### Table: elastic constant C11, lattice parameter a and minimum optical phonon frequency for crystals with the antifluorite structure

Below are 20 crystals with the antifluorite structure with their elastic constant C11, lattice parameter a and minimum optical phonon frequency, each calculated in UPET using PET-OMat-S.

| crystal | C11 (GPa) | a (Å) | min. optical phonon at Γ (cm⁻¹) |
|---|---|---|---|
| Ru2P | 393.69 | 5.54 | 187.8 |
| Cu2C | 340.70 | 4.97 | 207.6 |
| Pd2Si | 194.70 | 5.73 | 184.6 |
| Al2Ru | 176.03 | 5.86 | 252.7 |
| Al2Co | 175.15 | 5.66 | 279.6 |
| Al2Ni | 154.33 | 5.68 | 270.5 |
| Mg2Si | 126.90 | 6.37 | 256.9 |
| In2Ir | 126.43 | 6.42 | 128.4 |
| Zn2Pt | 114.44 | 5.98 | 155.7 |
| Mg2Pt | 104.94 | 6.28 | 187.9 |
| In2Cu | 84.79 | 6.37 | 111.8 |
| Al2Au | 80.29 | 6.05 | 203.3 |
| Al2Mo | 60.23 | 6.08 | 252.1 |
| Mg2Pb | 56.86 | 6.91 | 160.4 |
| Na2S | 50.56 | 6.57 | 178.5 |
| Ag2Pb | 43.55 | 6.74 | 74.1 |
| Zn2Ge | 39.45 | 6.05 | 110.2 |
| Cd2Ge | 37.23 | 6.62 | 82.8 |
| In2Pb | 27.83 | 7.43 | 63.2 |
| Cd2Pb | 8.41 | 7.17 | 55.9 |

Crystals with a higher minimum optical phonon frequency tend to have a higher elastic constant C11 as well. Exceptions exist, among them Mg2Si and Ru2P. The minimum optical phonon frequency of Mg2Si is higher (256.9 cm⁻¹ versus 187.8 cm⁻¹), while its elastic constant C11 is lower (126.90 GPa versus 393.69 GPa). Of the crystals listed, 5 contain aluminium. Their mean minimum optical phonon frequency is 251.6 cm⁻¹, that of the others 143.1 cm⁻¹.